This table lists the density and volume per atom of 10 crystals that contain selenium. All values were calculated with r2SCAN in VASP.

| crystal | structure | density (g/cm³) | volume per atom (Å³) |
|---|---|---|---|
| RhPSe | P2_13 | 7.15 | 16.47 |
| Mg3CdSe2S2 | Cm | 3.38 | 25.03 |
| MgCu2GeSe4 | I-4 | 4.95 | 22.62 |
| ZnHg3Se4 | Cm | 7.34 | 27.80 |
| CsLuSeS | P2_1/m | 5.87 | 29.63 |
| Ge7Te3Se3S | Cm | 5.48 | 25.11 |
| Cd5Te4Se | R3m | 5.63 | 33.94 |
| LiAsSe2 | C2/m | 4.45 | 22.39 |
| BiSbTe2Se | Cm | 6.65 | 33.22 |
| CdCu2SnSe4 | Aem2 | 5.64 | 24.80 |

ZnHg3Se4 has the highest density in the table, at 7.34 g/cm³. The lowest density belongs to Mg3CdSe2S2, at 3.38 g/cm³. Sorting by volume per atom does not put the crystals in any recognisable order of density. To get the density, divide the mean atomic mass (in u) by the volume per atom (in Å³) and multiply by 1.6605. The result is in g/cm³. A nearly equal volume per atom does not mean a similar density. Mg3CdSe2S2 has 25.03 Å³ and 3.38 g/cm³, CdCu2SnSe4 has 24.80 Å³ and 5.64 g/cm³. Averaging the density over the 3 crystals that contain cadmium gives 4.88 g/cm³. The same average over the other crystals gives 5.98 g/cm³.

Calculations of this kind do not tell us whether all of these crystals can actually be made. Some of them exist only on paper.